# Mean nearest-neighbour distance and surface energy in a set of films with (110) faces

Listed here are 12 films with (110) faces together with their mean nearest-neighbour distance and surface energy. The values come from SevenNet-l3i5 calculations run in SevenNet.

| crystal | crystal structure | film | mean nearest-neighbour distance (Å) | surface energy (J/m²) |
|---|---|---|---|---|
| InSb(110) | zinc blende | 11.7 Å | 2.86 | 0.296 |
| TaAl(110) | P4/mmm | 11.9 Å | 2.84 | 2.003 |
| TiPd(110) | Pmma | 9.6 Å | 2.62 | 1.309 |
| CrAlMo(110) | I4mm | 10.8 Å | 2.55 | 1.937 |
| NiPt(110) | P4/mmm | 3.8 Å | 2.53 | 1.730 |
| Al3NiCuPt(110) | P4mm | 8.4 Å | 2.49 | 1.024 |
| WP(110) | I4_1md | 4.5 Å | 2.44 | 1.345 |
| ScTaFeCo(110) | P4mm | 4.3 Å | 2.40 | 1.387 |
| AlFe3(110) | Fm-3m | 4.1 Å | 2.40 | 1.867 |
| ScN(110) | rock salt | 11.2 Å | 2.18 | 2.562 |
| ZnO(110) | rock salt | 7.7 Å | 2.08 | 1.407 |
| TiO2(110) | P4_2/mnm | 9.7 Å | 1.90 | 0.691 |

Across these entries, the mean nearest-neighbour distance and the surface energy vary without an evident pattern between them.